The table lists the effective electron mass, effective hole mass and band gap of 6 crystals that contain copper, all calculated with AK13 in VASP. All structures here are relaxed beforehand with r2SCAN.

| crystal | structure | electron mass (mₑ) | hole mass (mₑ) | band gap (eV) |
|---|---|---|---|---|
| Lu4Cu4Se7S | Imm2 | 0.40 | 1.46 | 2.0 |
| CdCuAgSiS4 | I-4 | 0.34 | 0.94 | 2.0 |
| Al4Cu4Se7S | Imm2 | 0.28 | 0.73 | 1.9 |
| CdCu2SiSeS3 | Cm | 0.30 | 0.80 | 1.8 |
| CdCu2SiTe3Se | Cm | 0.29 | 0.32 | 1.0 |
| In4Cu4Se7S | Imm2 | 0.12 | 0.32 | 0.5 |

Where the effective hole mass is larger, the band gap tends to be larger too. CdCu2SiSeS3 and Al4Cu4Se7S break the tendency. The effective hole mass is larger for CdCu2SiSeS3 (0.80 mₑ, against 0.73 mₑ), while the band gap is smaller for CdCu2SiSeS3 (1.8 eV, against 1.9 eV).